For 6 crystals that contain silicon, we calculated the longitudinal speed of sound, volume per atom, estimated Vickers hardness and Poisson's ratio with SevenNet-l3i5, running SevenNet. Here is what came out.

```
crystal,longitudinal speed of sound (km/s),volume per atom (Å³),estimated Vickers hardness (GPa),Poisson's ratio
SiGe3Sn2 (Cm),4.158,26.5,3.33,0.3310
SiSn (Pmma),4.528,27.3,3.65,0.3209
Si4Ge5Sn (Cm),5.155,23.2,4.95,0.2966
Si5Ge3Sn4 (Cm),4.438,27.4,3.21,0.3280
SiGe2Sn3 (P3m1),3.890,28.8,2.49,0.3641
SiGe5 (P2/m),4.878,23.1,4.80,0.3009
```

Of the crystals in the table, SiGe2Sn3 has the largest volume per atom, at 28.8 Å³, and SiGe5 the smallest, at 23.1 Å³. On the whole, the estimated Vickers hardness goes down as the volume per atom goes up, although some crystals may not fit the trend. SiSn and SiGe3Sn2 go against this. The volume per atom of SiSn is larger (27.3 Å³ versus 26.5 Å³), but its estimated Vickers hardness, 3.65 GPa, is higher than the 3.33 GPa of SiGe3Sn2.